**The lattice parameter a, density of states near the Fermi level and Fermi velocity of crystals with the rock-salt structure**

This table contains the lattice parameter a, density of states near the Fermi level and Fermi velocity of 10 crystals with the rock-salt structure. All values were obtained from calculations with TPSS in VASP.

| crystal | a (Å) | DOS within 0.2 eV of the Fermi level (states/eV per atom) | mean Fermi velocity (×10⁵ m/s) |
|---|---|---|---|
| TbSe | 5.8201 | 3.7 | 0.83 |
| PrO | 5.0044 | 2.6 | 1.17 |
| MoN | 4.3394 | 0.9 | 5.89 |
| ZrSe | 5.4769 | 0.8 | 6.66 |
| TiP | 4.9765 | 0.7 | 5.13 |
| NiSb | 5.2099 | 0.6 | 8.89 |
| LaSe | 6.0944 | 0.6 | 6.83 |
| YSe | 5.7588 | 0.5 | 8.33 |
| YS | 5.5213 | 0.4 | 8.79 |
| ZrN | 4.5919 | 0.3 | 10.20 |

As a general tendency, rather than a rule, the crystals with a higher Fermi velocity are those with a lower density of states near the Fermi level. The tendency does not hold for NiSb and YSe. The Fermi velocity is 8.89 ×10⁵ m/s for NiSb and 8.33 ×10⁵ m/s for YSe, but the density of states near the Fermi level of NiSb, 0.6 states/eV per atom, is higher than the 0.5 states/eV per atom of YSe. The highest density of states near the Fermi level in the table belongs to TbSe, at 3.7 states/eV per atom, while the lowest is that of ZrN, at 0.3 states/eV per atom.